For 14 crystals of four elements, we report the formation energy and mean nearest-neighbour distance as obtained from calculations with PET-MAD-S 1.6, run in UPET. No calculation is needed for the mean atomic mass, which is obtained from the composition given by the formula.

| crystal | structure | formation energy (eV/atom) | mean atomic mass (u) | mean nearest-neighbour distance (Å) |
|---|---|---|---|---|
| ScGa2B3N6 | P3m1 | -0.67 | 25.1 | 1.70 |
| Al2GaBN4 | Fmm2 | -1.12 | 23.8 | 1.74 |
| AlGa2In3N6 | P3m1 | -0.46 | 49.6 | 1.99 |
| HfTi2Nb2N5 | R3m | -1.63 | 53.0 | 2.17 |
| Rb2KScH6 | Fm-3m | -0.36 | 26.1 | 2.29 |
| TaNbRuC | P-6m2 | -0.48 | 96.7 | 2.33 |
| AlGaTeS2 | P4_3 | -0.90 | 57.7 | 2.34 |
| Zn3BiAs2P | P-6m2 | 0.11 | 83.7 | 2.47 |
| Hf2TiTaSi8 | Pm | -0.49 | 67.5 | 2.52 |
| Ba2Li2CS | P-6m2 | -0.53 | 55.4 | 2.63 |
| Sc2SnTe2S2 | I-4m2 | -1.15 | 75.4 | 2.70 |
| MgZn5Sn2Te8 | P3m1 | -0.48 | 100.6 | 2.70 |
| NaLuRhSb | P-43m | -0.53 | 105.7 | 2.85 |
| K2Ag2TeSe | P4mm | -0.78 | 83.4 | 3.04 |

No clear trend connects the mean atomic mass with the formation energy here. The mean atomic mass hardly separates Zn3BiAs2P (83.7 u) from K2Ag2TeSe (83.4 u), while the formation energy does: 0.11 eV/atom against -0.78 eV/atom. Splitting the table into the 4 crystals that contain nitrogen and all others gives mean formation energies of -0.97 eV/atom and -0.56 eV/atom, respectively. Among the crystals listed, the highest formation energy belongs to Zn3BiAs2P (0.11 eV/atom) and the lowest formation energy to HfTi2Nb2N5 (-1.63 eV/atom).